Calculations with AM05 in VASP gave the density of states near the Fermi level, mean nearest-neighbour distance and formation energy listed here for 13 crystals of space group I4/mmm. The mean atomic mass was not a calculated result but followed from the formula.

```
crystal,DOS within 0.2 eV of the Fermi level (states/eV per atom),mean nearest-neighbour distance (Å),mean atomic mass (u),formation energy (eV/atom)
V2Ga,0.9,2.5511,57.20,-0.241
CoAuSn,0.8,2.6381,124.87,-0.004
V2Sn,0.7,2.6164,73.53,-0.133
Ti3Cu4,0.6,2.5617,56.83,-0.125
HfNi2Si2,0.5,2.3619,70.41,-0.860
Sc2AlC2,0.5,2.0758,28.18,-0.402
InAuSn,0.4,2.8398,143.50,-0.085
Sc2GaC2,0.4,2.0320,36.73,-0.382
Sc2BC2,0.4,1.7763,24.95,-0.569
Al3Ag,0.3,2.8463,47.20,0.016
Au2Pd,0.3,2.7689,166.79,-0.063
YNi2P2,0.3,2.3821,53.65,-1.131
AlAu2,0.2,2.7191,140.31,-0.353
```

Al3Ag had the highest formation energy, 0.016 eV/atom, and YNi2P2 the lowest, -1.131 eV/atom. As a tendency, crystals with a higher formation energy also showed a larger mean nearest-neighbour distance.

One exception was Ti3Cu4: its formation energy was higher than that of AlAu2 (-0.125 eV/atom against -0.353 eV/atom), yet its mean nearest-neighbour distance was smaller (2.5617 Å against 2.7191 Å). Taken as a group, the 3 crystals that contain tin averaged -0.074 eV/atom in formation energy, the remaining ones -0.411 eV/atom.